**Data set: transverse speed of sound, formation energy and longitudinal speed of sound of crystals that contain tantalum**

Included here are 6 crystals that contain tantalum, each with its transverse speed of sound, formation energy and longitudinal speed of sound. The calculations were carried out in the unnamed plane-wave code at the PBEsol level.

```
crystal             transverse speed of sound (km/s)  formation energy (eV/atom)  longitudinal speed of sound (km/s)
Ti2TaC2N (P-3m1)                               4.979                      −1.210                                8.23
TiTa2NbN4 (Pmm2)                               4.420                      −1.399                                7.45
TaAl3 (I4/mmm)                                 3.964                      −0.322                                6.39
TaNbVN3 (Amm2)                                 4.857                      −1.291                                8.07
TaCo3 (Cu3Au type)                             3.433                      −0.276                                6.08
Ta5CoMo4 (P4/mmm)                              2.420                      −0.172                                5.01
```

Of the crystals listed, Ta5CoMo4 has the lowest longitudinal speed of sound (5.01 km/s) and Ti2TaC2N the highest (8.23 km/s). Ordering the table by transverse speed of sound gives precisely the order obtained by longitudinal speed of sound. Calculations of this kind cannot tell whether every crystal listed here can be made. Some are known only as theoretical structures.